The following table gives maximum zone-centre phonon frequency without LO shift, band gap and formation energy for 11 crystals that contain barium. The values were obtained with rev-vdW-DF2, as implemented in CP2K.

```
crystal        structure  max. phonon at Γ, no LO shift (cm⁻¹)  band gap (eV)  formation energy (eV/atom)
BaSn5             P6/mmm                                119.36            0.0                       −0.34
BaPd2Bi2          P4/mmm                                152.24            0.0                       −0.37
BaPd2Sb2          P4/mmm                                174.71            0.0                       −0.55
BaLiBi             P-6m2                                326.77            0.3                       −0.82
BaLiSb             P-6m2                                339.72            0.6                       −0.94
BaAl2Te4            I422                                344.93            1.7                       −0.96
BaLiAs             P-6m2                                352.45            0.5                       −0.98
BaSe3             P4/mbm                                182.20            0.8                       −1.06
K3BaSe2I          P4/mmm                                154.23            0.6                       −1.43
Ba3Te2Se           P-6m2                                141.46            1.7                       −1.86
Cs2BaSnBr2Cl4     I4/mmm                                245.66            3.3                       −1.96
```

The band gap and the formation energy tend to run in opposite directions: a larger band gap usually comes with a lower formation energy. BaAl2Te4 does not follow this tendency: its band gap is larger than that of K3BaSe2I (1.7 eV compared with 0.6 eV), yet its formation energy is higher (−0.96 eV/atom compared with −1.43 eV/atom). Along BaLiAs 0.5 eV, BaLiSb 0.6 eV, BaLiBi 0.3 eV, where a single element moves down its group, the band gap goes up at some steps and down at others.